Calculations with HSE03 in VASP 6.6.1 give the gap between filled and empty levels and maximum atomic spin moment of 9 point defects in crystals that contain magnesium, collected in the table below. These values rest on structures that had already been relaxed with a different method, PBE.

```
crystal      crystal structure                                                                     defect  gap between filled and empty levels (eV)  max. spin moment of an atom (μB)
MgZnO2                     R3m                                                 Mn-doped, cell of 28 atoms                                      2.13                             4.477
MgI2O6                    P2_1                                                                    8.33% F                                      1.65                             0.411
Mg3ZnO4                 P4/mmm         N-doped, +1.6% biaxial strain in the (001) plane, cell of 32 atoms                                      0.90                             0.379
MgCdTeS                   P3m1         Cu-doped, +1% biaxial strain in the (0001) plane, cell of 36 atoms                                      0.33                             0.272
Mg2ZnCd3Te6               C222                                                 Bi-doped, cell of 24 atoms                                      0.18                             0.317
CsMgCl3               P6_3/mmc                                               Cs vacancy, cell of 29 atoms                                      0.11                             0.058
MgAl2O4                   Imma                                                 Zn-doped, cell of 28 atoms                                      0.04                             0.176
MgTe                  wurtzite                         5.56% P, −0.75% biaxial strain in the (0001) plane                                      0.03                             0.161
MgCdPI                    P3m1  P-on-I antisite, −1% biaxial strain in the (0001) plane, cell of 36 atoms                                      0.00                             0.117
```

Looking at gap between filled and empty levels alone, Mn-doped MgZnO2 leads with 2.13 eV, and the P-on-I antisite in MgCdPI trails with 0.00 eV. As a rule, gap between filled and empty levels and maximum atomic spin moment rise together in this table.

Not every pair fits. With a gap between filled and empty levels of 0.11 eV, the Cs vacancy in CsMgCl3 is ahead of MgTe with 5.56% P at 0.03 eV, but its maximum atomic spin moment of 0.058 μB is smaller than the 0.161 μB of MgTe with 5.56% P. For gap between filled and empty levels, the 4 crystals that contain oxygen average 1.18 eV, against 0.13 eV for the others.